**Density and mean nearest-neighbour distance for a set of crystals of space group Cmcm**

We calculated the density and mean nearest-neighbour distance of 6 crystals of space group Cmcm. The method was SevenNet-0, and the program was SevenNet. The results fill the table below. The mean atomic mass is not a calculated result. It follows directly from each formula.

| crystal | density (g/cm³) | mean atomic mass (u) | mean nearest-neighbour distance (Å) |
|---|---|---|---|
| TaSi2 | 8.8 | 79.0 | 2.5370 |
| AlCoRu | 8.1 | 62.3 | 2.4948 |
| ZrCu | 7.3 | 77.4 | 2.6541 |
| NiB | 7.2 | 34.8 | 1.9383 |
| Zr3AlN | 5.9 | 62.9 | 2.4165 |
| Si | 2.1 | 28.1 | 2.3543 |

At the top for mean nearest-neighbour distance stands ZrCu, with 2.6541 Å. At the bottom stands NiB, with 1.9383 Å. As a rule, the mean nearest-neighbour distance goes up with the mean atomic mass. It is a tendency, not a law. TaSi2 and ZrCu go against the trend. The mean atomic mass is 79.0 u for TaSi2 and 77.4 u for ZrCu. But the mean nearest-neighbour distance is 2.5370 Å for TaSi2 and 2.6541 Å for ZrCu, so it is smaller for TaSi2.